Here are the net spin moment per atom and density of states near the Fermi level for 9 crystals that contain platinum. All values were calculated with LDA, using GPAW. The crystal structures were relaxed beforehand with a different method, PBEsol.

| crystal | net moment per atom (μB) | DOS within 0.2 eV of the Fermi level (states/eV per atom) |
|---|---|---|
| Fe2Co3Pt3 (Fmmm) | 1.44 | 0.928 |
| Co3Pt2Re3 (Amm2) | 0.49 | 1.016 |
| MnPt3 (Cu3Au type) | 1.03 | 0.908 |
| CoCu6Pt (P4/mmm) | 0.17 | 0.798 |
| MnNi6Pt (P4/mmm) | 0.64 | 1.737 |
| Co2PdPt (Pmmm) | 1.08 | 1.196 |
| NiPtRh2 (P3m1) | 0.17 | 1.953 |
| Ni2Pt (P-3m1) | 0.51 | 1.655 |
| Co2PtRh (P2/m) | 1.11 | 1.526 |

The lowest density of states near the Fermi level belongs to CoCu6Pt, at 0.798 states/eV per atom. The highest belongs to NiPtRh2, at 1.953 states/eV per atom. In this table, the density of states near the Fermi level and the net spin moment per atom are not related in any clear way.